Calculated lattice parameter a and c-axis product of resistivity and mean free path of crystals of the WC type

Using VASP with PBEsol, lattice parameter a and c-axis product of resistivity and mean free path were computed for 13 crystals of the WC type, and these values make up the table below.

```
crystal   a (Å)  c-axis product of resistivity and mean free path (×10⁻¹⁶ Ω m²)
RuOs     2.7099                                                            4.12
TiAl     2.8445                                                           11.95
CoCu     2.4577                                                            8.65
ZrTi     3.0566                                                           14.31
FeRu     2.6002                                                            3.89
AgPt     2.7575                                                           12.85
MgRu     2.8034                                                            9.65
TaC      3.0271                                                            9.82
PtIr     2.7410                                                            3.80
IrRu     2.7093                                                            4.74
CoOs     2.6366                                                            6.02
InAg     3.1769                                                           11.62
HfTi     3.0508                                                           12.27
```

C-axis product of resistivity and mean free path and lattice parameter a tend to move together here, a larger c-axis product of resistivity and mean free path mostly coming with a larger lattice parameter a. Against the tendency, CoCu combines a larger c-axis product of resistivity and mean free path than PtIr (8.65 ×10⁻¹⁶ Ω m² against 3.80 ×10⁻¹⁶ Ω m²) with a lattice parameter a that is smaller (2.4577 Å against 2.7410 Å). The lattice parameter a ranges from 2.4577 Å for CoCu up to 3.1769 Å for InAg.